**Crystals of two elements: maximum atomic spin moment, Fermi velocity, formation energy and mean nearest-neighbour distance**

The rows hold 9 crystals of two elements. Their maximum atomic spin moment, Fermi velocity, formation energy and mean nearest-neighbour distance are calculated values, obtained with PBEsol in VASP 6.6.1.

<table>
<tr><th>crystal</th><th>max. spin moment of an atom (μB)</th><th>mean Fermi velocity (×10⁵ m/s)</th><th>formation energy (eV/atom)</th><th>mean nearest-neighbour distance (Å)</th></tr>
<tr><td>Co3Pd (Fm-3m)</td><td>1.9</td><td>2.66</td><td>0.21</td><td>2.4816</td></tr>
<tr><td>Fe3Ni (R-3m)</td><td>2.5</td><td>2.98</td><td>0.03</td><td>2.4236</td></tr>
<tr><td>Fe3Pd (R-3m)</td><td>2.7</td><td>2.85</td><td>0.13</td><td>2.4955</td></tr>
<tr><td>NbCo2 (CdI2 type)</td><td>1.4</td><td>3.01</td><td>0.25</td><td>2.4767</td></tr>
<tr><td>CrNi3 (Fm-3m)</td><td>1.3</td><td>1.98</td><td>0.12</td><td>2.4025</td></tr>
<tr><td>CoMo (CsCl type)</td><td>1.4</td><td>2.89</td><td>0.28</td><td>2.5642</td></tr>
<tr><td>Co3Pd (Cmmm)</td><td>1.7</td><td>2.86</td><td>0.10</td><td>2.5356</td></tr>
<tr><td>EuH2 (fluorite)</td><td>6.5</td><td>1.12</td><td>-0.63</td><td>2.3696</td></tr>
<tr><td>HoSb (rock salt)</td><td>3.6</td><td>0.32</td><td>-0.90</td><td>3.0641</td></tr>
</table>

Where the formation energy is higher, the maximum atomic spin moment is mostly smaller. Exceptions exist. Take Co3Pd (Fm-3m): its formation energy, 0.21 eV/atom, is higher than that of CrNi3, 0.12 eV/atom. Yet its maximum atomic spin moment, 1.9 μB, is larger than that of CrNi3, 1.3 μB. Compare also Fe3Pd and Co3Pd (Cmmm). Fe3Pd has the higher formation energy: 0.13 eV/atom, while Co3Pd (Cmmm) has 0.10 eV/atom. Its maximum atomic spin moment is nevertheless larger: 2.7 μB, while Co3Pd (Cmmm) has 1.7 μB. The crystals that contain cobalt, 4 of them, have a mean maximum atomic spin moment of 1.6 μB. For those that do not, it is 3.3 μB.